The table lists 11 films that contain arsenic with their mean nearest-neighbour distance and work function. All values were calculated with PBEsol in VASP 6.6.1.

```
crystal,crystal structure,film,mean nearest-neighbour distance (Å),work function (eV)
TaAs2(001),C2/m,20.2 Å,2.5758,5.0
CuAsS(001),Pnma,8.1 Å,2.2003,4.9
NiAs2(100),Pnnm,7.1 Å,2.2760,4.9
Al3InBi3As(010),Cm,6.6 Å,2.6387,4.7
TaNbAs4(010),Cm,8.4 Å,2.5533,4.6
NbSiAs(100),–,"10 Å, As at the surface",2.5645,4.5
HfMoAs4(010),Cm,10.1 Å,2.5542,4.5
MoAs2(100),I4/mmm,8.4 Å,2.6229,4.4
Ga2AsN(110),C2/m,6.8 Å,1.9188,4.4
LiRh2As(110),Heusler,6.2 Å,2.4764,3.9
Sr4As2O(100),I4/mmm,12.0 Å,2.7122,2.8
```

Knowing the mean nearest-neighbour distance of a crystal here does not tell us much about its work function. The work function is largest for TaAs2(001) (5.0 eV) and smallest for Sr4As2O(100) (2.8 eV).